Given below are Fermi velocity and density of states near the Fermi level of 13 crystals that contain rhodium, as calculated with LDA (VWN) using FLEUR. The geometries used here come from an earlier relaxation with PBE. Mean atomic masses are taken from the formulas, not from the calculations.

| crystal | structure | mean Fermi velocity (×10⁵ m/s) | mean atomic mass (u) | DOS within 0.2 eV of the Fermi level (states/eV per atom) |
|---|---|---|---|---|
| NiPt2Rh | P3m1 | 2.7 | 137.94 | 1.8 |
| CoRh | R-3m | 3.4 | 80.92 | 1.6 |
| FePdRh2 | P4mm | 2.7 | 92.02 | 1.5 |
| Co2Rh | CdI2 type | 2.9 | 73.59 | 1.4 |
| Co2NiRh | P3m1 | 2.7 | 69.87 | 1.2 |
| NiRhRu2 | P3m1 | 3.3 | 90.94 | 1.2 |
| RhBi | NiAs type | 6.2 | 155.94 | 0.7 |
| Al2NiRh | P3m1 | 3.8 | 53.89 | 0.6 |
| InRh | CsCl type | 3.9 | 108.86 | 0.6 |
| Al2NiRh | P4/mmm | 4.5 | 53.89 | 0.4 |
| Al2PtRh | P4/mmm | 5.8 | 87.99 | 0.4 |
| Al2CuRh | Heusler | 8.4 | 55.10 | 0.4 |
| Al2RhIr | P4/mmm | 4.5 | 87.27 | 0.3 |

The density of states near the Fermi level ranges from 0.3 states/eV per atom for Al2RhIr to 1.8 states/eV per atom for NiPt2Rh. A higher density of states near the Fermi level mostly goes with a lower Fermi velocity here. The trend is not followed by CoRh and Co2NiRh. The density of states near the Fermi level of CoRh is higher (1.6 states/eV per atom, against 1.2 states/eV per atom for Co2NiRh), while the Fermi velocity of CoRh, at 3.4 ×10⁵ m/s, is higher than the 2.7 ×10⁵ m/s of Co2NiRh.